## The maximum zone-centre phonon frequency without LO shift and mean nearest-neighbour distance of crystals of three elements

Calculations with PET-OMat-S in UPET 0.3.1 provided the maximum zone-centre phonon frequency without LO shift and mean nearest-neighbour distance of 18 crystals of three elements, which are listed in the table below. The mean atomic mass in the table is not a calculated result but follows directly from the chemical formula.

| crystal | mean atomic mass (u) | max. phonon at Γ, no LO shift (cm⁻¹) | mean nearest-neighbour distance (Å) |
|---|---|---|---|
| VSiC2 (P6_3mc) | 25.76 | 753 | 1.9147 |
| SrCoF6 (R-3m) | 32.57 | 582 | 1.9158 |
| Si5GeP8 (Pm) | 32.92 | 529 | 2.2511 |
| Co4NiSi10 (C2/m) | 38.35 | 382 | 2.3104 |
| Ni8Si5Ge3 (Cm) | 51.74 | 384 | 2.3124 |
| Ru4AsP (P4mm) | 85.03 | 444 | 2.3131 |
| HfNiSi2 (Pmma) | 73.34 | 405 | 2.4501 |
| FeCo2Ni2 (I4/mmm) | 58.22 | 276 | 2.4665 |
| Cr3Fe3Sn2 (P-6m2) | 70.12 | 267 | 2.4953 |
| Mn2FeNi (P2/m) | 56.10 | 277 | 2.4983 |
| Co6Cu5Ru3 (P3m1) | 69.61 | 282 | 2.5162 |
| Al3AsSe3 (R3m) | 56.11 | 272 | 2.5862 |
| TiCr2Mo (Heusler) | 61.95 | 295 | 2.6087 |
| NaCuCl2 (P4/mmm) | 39.36 | 264 | 2.6672 |
| CaHfPt10 (P6/mmm) | 180.78 | 257 | 2.7349 |
| Mg3ZnSe4 (Pm-3m) | 56.77 | 212 | 2.7402 |
| Zr3Zn2Ag3 (Pmm2) | 91.01 | 199 | 2.9020 |
| GaAuTe2 (R-3m) | 130.47 | 122 | 2.9176 |

The mean nearest-neighbour distance and the maximum zone-centre phonon frequency without LO shift tend to move in opposite directions: where the mean nearest-neighbour distance is larger, the maximum zone-centre phonon frequency without LO shift is mostly lower. TiCr2Mo and Cr3Fe3Sn2 run against this tendency. TiCr2Mo has the larger mean nearest-neighbour distance of the two (2.6087 Å and 2.4953 Å), while its maximum zone-centre phonon frequency without LO shift is higher (295 cm⁻¹ and 267 cm⁻¹). Among these crystals, GaAuTe2 has the largest mean nearest-neighbour distance, at 2.9176 Å, and VSiC2 the smallest, at 1.9147 Å.